The following values of degree of spin polarisation near the Fermi level and net spin moment per atom for 18 crystals of four elements are calculated, not measured. The calculations used vdW-DF-cx as implemented in SIESTA 5.4.2. The geometries come from an earlier relaxation with PBEsol. The mean atomic mass given for each crystal follows from its formula alone.

| crystal | structure | degree of spin polarisation (%) | net moment per atom (μB) | mean atomic mass (u) |
|---|---|---|---|---|
| TiRu2BiO6 | R3 | 54.34 | 0.1 | 55.50 |
| Co2CuAg3Sn2 | P-4m2 | 32.15 | 0.2 | 92.81 |
| Rb2HgMoF6 | Fm-3m | 100.00 | 0.2 | 58.15 |
| Sr2FePbO6 | I4/m | 46.09 | 0.3 | 53.43 |
| FeRuBi2O6 | R3 | 30.90 | 0.4 | 67.09 |
| Rb2MnAgF6 | Fm-3m | 100.00 | 0.4 | 44.77 |
| La2AlFeO6 | R-3 | 12.49 | 0.4 | 45.66 |
| AlCoNiCu | P4mm | 55.75 | 0.4 | 52.04 |
| Li2FeNiO4 | I-4m2 | 49.29 | 0.4 | 24.05 |
| CrFeCoNi | Pmm2 | 3.26 | 0.6 | 56.37 |
| CrAgTeSe | R3m | 97.12 | 0.8 | 91.61 |
| FeNiPdPt | R3m | 47.18 | 1.0 | 104.01 |
| CrFeTeSe | P3m1 | 75.44 | 1.0 | 78.60 |
| Mn2GaTlNi4 | R-3m | 22.41 | 1.0 | 77.34 |
| MgMn2GaNi4 | R-3m | 34.90 | 1.0 | 54.83 |
| Fe2Ni3PdPt2 | Pmm2 | 56.73 | 1.2 | 98.04 |
| MnFeCo2Ni4 | Pmm2 | 5.95 | 1.3 | 57.93 |
| Fe4Co2NiPt | Cmmm | 50.96 | 1.8 | 74.38 |

Within this set, the net spin moment per atom and the degree of spin polarisation near the Fermi level vary largely independently of each other. Crystals that contain silver, of which there are 3, have a mean degree of spin polarisation near the Fermi level of 76.42 %. The rest average 43.05 %.